# Crystals that contain tellurium: band gaps

For 12 crystals that contain tellurium, the band gaps were calculated with LDA, using GPAW, and are given below. The calculations used structures previously relaxed with PBEsol. The mean atomic mass in the table was not a result of the calculations but followed from the formula.

| crystal | band gap (eV) | mean atomic mass (u) |
|---|---|---|
| BeTeO4 (I-4) | 2.70 | 33.43 |
| Ga2TeS2 (I4_1md) | 1.92 | 66.23 |
| Zn3BeTe4 (P3m1) | 1.51 | 89.44 |
| Zn3Te2Se (C222) | 0.97 | 88.39 |
| CsRbAu2Te2 (Pmm2) | 0.90 | 144.59 |
| Zn2TeSe (Pmn2_1) | 0.67 | 84.33 |
| MoTeO6 (P4mm) | 0.25 | 39.94 |
| GaAuTe2 (I4/mcm) | 0.00 | 130.47 |
| Hg4Te2SeS (Cm) | 0.00 | 146.07 |
| CdHgTeS (P3m1) | 0.00 | 118.16 |
| Bi2SbTe3 (P-3m1) | 0.00 | 153.75 |
| AlGaIn2Te2Se2 (C2) | 0.00 | 92.44 |

Where the band gap was larger, the mean atomic mass was usually lower. The tendency did not hold for Zn3BeTe4 and MoTeO6. Zn3BeTe4 had a band gap of 1.51 eV and a mean atomic mass of 89.44 u, while MoTeO6 had 0.25 eV and 39.94 u, so the larger band gap came with the higher mean atomic mass.